We calculated the volume per atom and maximum atomic spin moment of 11 crystals that contain bismuth. The method was PBEsol, and the runs were done in VASP.

```
crystal                    volume per atom (Å³)  max. spin moment of an atom (μB)
HfNiBi2O6 (R3)                            12.96                             1.554
RuBiO3 (cubic perovskite)                 12.11                             0.655
VSi2BiO8 (I-4m2)                          10.97                             0.699
CrMoBiSb3 (Pm)                            23.09                             2.596
ScFeBiSbO6 (R3)                           13.05                             3.914
EuReBiSb (I4/mmm)                         24.03                             6.489
CoSnBi2O6 (R3)                            13.07                             2.523
CaMgMn2Bi4 (Pmm2)                         24.93                             3.527
TiRu2BiO6 (R3)                            11.54                             0.470
VRuBi2O6 (P4/mmm)                         11.78                             0.998
CrFeBi2O6 (R3)                            11.95                             3.780
```

CaMgMn2Bi4 has the largest volume per atom here, 24.93 Å³. VSi2BiO8 has the smallest, 10.97 Å³. The volume per atom and the maximum atomic spin moment tend to move together. A larger volume per atom usually comes with a larger maximum atomic spin moment. There can be exceptions. Not every pair follows this. For CoSnBi2O6, the volume per atom is 13.07 Å³, above the 11.95 Å³ of CrFeBi2O6. But the maximum atomic spin moment of CoSnBi2O6 is 2.523 μB, which is smaller than the 3.780 μB of CrFeBi2O6. The volume per atom of VRuBi2O6 is 11.78 Å³. That of CrFeBi2O6 is 11.95 Å³, nearly the same. But their maximum atomic spin moment values, 0.998 μB and 3.780 μB, are clearly apart. Now split the table. 8 crystals contain oxygen. Their mean volume per atom is 12.18 Å³. The others average 24.02 Å³.

We should keep in mind that not all of these crystals may be makeable. Calculations of this kind cannot show that. Some exist only on paper.